For 14 crystals of space group R3m that contain oxygen, the band gaps were calculated with revTPSS in VASP 6.6.1 and are given in the table. The crystal structures were relaxed beforehand with PBEsol. Unlike the other columns, the mean atomic mass needs no calculation beyond the formula.

```
crystal	mean atomic mass (u)	band gap (eV)
LiMn3Fe2O8	29	0.0
ScFeO3	30	0.0
MnSbO3	45	0.0
FeSbO3	45	0.0
BiFeO3	63	0.0
MgZn3O4	36	1.0
MgZnO2	30	1.4
CaMgSO	28	2.2
SrMgSO	40	2.4
BaMgSO	52	2.6
RbLiTaNbO6	46	2.7
CsLiTaNbO6	51	2.9
Ca2ZrTiO6	32	3.0
ScZnAlO4	29	3.2
```

Going down the group, each step raises the band gap: CaMgSO 2.2 eV, SrMgSO 2.4 eV, BaMgSO 2.6 eV. No clear link between band gap and mean atomic mass appears here. Averaged over the 4 crystals that contain iron, the band gap is 0.0 eV. For the remaining crystals it is 2.1 eV.